Calculations with PBE in Quantum ESPRESSO give the distance to the site's neighbours and change in volume per atom of the 6 iodine-doped crystals that contain sulfur listed here.

| crystal | crystal structure | defect | mean distance to neighbours (Å) | change in volume (%) |
|---|---|---|---|---|
| Zn2SeS | P-4m2 | I-doped, cell of 32 atoms | 2.8337 | 4.58 |
| CdHgS2 | R3m | I-doped, cell of 28 atoms | 3.0627 | 3.94 |
| Co9S8 | Fm-3m | I-doped, cell of 34 atoms | 2.3570 | 3.76 |
| Cd2SeS | R-3m | I-doped, cell of 28 atoms | 3.0795 | 2.38 |
| Cd2HgTe2S | P3m1 | I-doped, cell of 24 atoms | 3.1273 | 1.75 |
| Zn4TeS3 | P-43m | I-doped, cell of 32 atoms | 2.8054 | 1.11 |

The distance to the site's neighbours does not follow the change in volume per atom in any clear way for these crystals. The 3 crystals that contain cadmium have a mean distance to the site's neighbours of 3.0898 Å, compared with 2.6654 Å for the others.